Sheets that contain calcium compared by band gap, mean nearest-neighbour distance and energy above the bulk

We calculated the band gap, mean nearest-neighbour distance and energy above the bulk of 6 sheets that contain calcium with PBE+D3(BJ), using the unnamed code, and collected the results in the table below.

```
crystal             form  band gap (eV)  mean nearest-neighbour distance (Å)  energy above the bulk (J/m²)
Ca2CuBr2O2      2 layers            0.0                                 2.39                         0.354
CaBiS2F         2 layers            0.5                                 2.51                         0.664
CaAsTe3         3 layers            0.6                                 2.69                         0.285
CaCdBr4         3 layers            3.2                                 2.82                         0.202
CaCdI4          4 layers            2.4                                 3.04                         0.216
CaPb3I8     single layer            2.8                                 3.18                         0.197
```

- The mean nearest-neighbour distance is largest for CaPb3I8 (3.18 Å) and smallest for Ca2CuBr2O2 (2.39 Å).
- On the whole, the energy above the bulk goes down as the mean nearest-neighbour distance goes up: where the mean nearest-neighbour distance is larger, the energy above the bulk is mostly lower.
- The trend does not hold for CaBiS2F and Ca2CuBr2O2. The mean nearest-neighbour distance is 2.51 Å for CaBiS2F and 2.39 Å for Ca2CuBr2O2, while the energy above the bulk is 0.664 J/m² for CaBiS2F, which is higher than the 0.354 J/m² of Ca2CuBr2O2.